The table below has 13 films with (11-20) faces in it. The columns are ionisation energy and surface energy. None of it is measured. It all comes from PBEsol runs in the unnamed plane-wave code.

```
crystal            crystal structure    film  ionisation energy (eV)  surface energy (J/m²)
MgZnO2(11-20)                   R-3m   4.5 Å                     4.5                   2.08
Al3InN4(11-20)                  P3m1   6.4 Å                     5.5                   1.81
ZnCdO2(11-20)                   P3m1  10.1 Å                     5.8                   0.73
GaInF6(11-20)                    R-3   5.2 Å                     9.8                   0.68
SrZnCdAs2(11-20)                P3m1   8.6 Å                     4.0                   0.63
ZnBeS2(11-20)                    R3m   5.4 Å                     6.3                   0.59
Al2SbP(11-20)                   P3m1  14.3 Å                     4.8                   0.52
CdCN2(11-20)                    R-3m   8.8 Å                     5.0                   0.49
GaInS3(11-20)                    R3c   6.4 Å                     6.3                   0.40
ZnSe(11-20)                      R3m  10.0 Å                     5.7                   0.39
ZnCdTe2(11-20)                  P3m1  13.3 Å                     5.2                   0.23
CdHg4S5(11-20)                   R3m   4.1 Å                     5.6                   0.22
Zn2Cd2TeS3(11-20)               P3m1   8.1 Å                     5.4                   0.18
```

Which crystal has the highest surface energy? That's MgZnO2(11-20), at 2.08 J/m². The lowest belongs to Zn2Cd2TeS3(11-20), at 0.18 J/m². Compare the surface energy with the ionisation energy. There's no clear pattern in this table. Split the table. The 6 crystals that contain cadmium have a mean surface energy of 0.41 J/m². The others have 0.92 J/m².